Below are the longitudinal speed of sound, elastic constant C33 and elastic constant C44 of 17 crystals of two elements. These were computed, not measured. We used EAM as run in LAMMPS. The mean atomic mass came from the formula alone, not from the calculations.

```
crystal	structure	mean atomic mass (u)	longitudinal speed of sound (km/s)	C33 (GPa)	C44 (GPa)
Ti2Al3	R-3m	35	5.347	103.73	16.98
Au3Pd	P-6m2	174	3.488	241.05	25.45
Ag4Au	R-3m	126	3.512	167.74	26.39
Ni3Ag2	R-3m	78	4.223	213.52	35.45
CuAg	P3m1	86	4.533	204.69	35.78
TiCu	P3m1	56	4.882	186.35	36.16
Cu5Pt	P-3m1	85	4.069	236.72	37.61
Ni2Cu7	P-31m	62	5.007	269.56	47.06
Co5Cu3	P-6m2	61	5.126	277.39	47.17
Ni5Pd	P-3m1	67	4.967	227.61	47.51
AgAu	P4/mmm	152	3.481	149.51	48.88
CuAg	P4/mmm	86	4.527	149.11	57.51
Al2Cu	I4/mcm	39	6.863	237.36	60.08
Ni6Pt	R-3m	78	4.919	305.80	64.12
CoAg	P4/nmm	83	4.495	150.99	69.66
CoPd8	I4/mmm	101	4.856	243.92	80.30
CoMo2	I4/mcm	84	6.593	380.14	131.86
```

Of all the crystals, Al2Cu reached the highest longitudinal speed of sound: 6.863 km/s. AgAu had the lowest longitudinal speed of sound: 3.481 km/s. Longitudinal speed of sound and mean atomic mass tended to move in opposite directions. A higher longitudinal speed of sound usually came with a lower mean atomic mass. CoMo2 went against this. Its longitudinal speed of sound was higher than that of TiCu (6.593 km/s against 4.882 km/s). Yet its mean atomic mass was higher: 84 u against 56 u. CoPd8 was another exception. Its longitudinal speed of sound was higher than that of Ni3Ag2 (4.856 km/s against 4.223 km/s). Yet its mean atomic mass was higher than that of Ni3Ag2 (101 u against 78 u). The 3 crystals that contain gold had a mean longitudinal speed of sound of 3.494 km/s. The others averaged 5.029 km/s.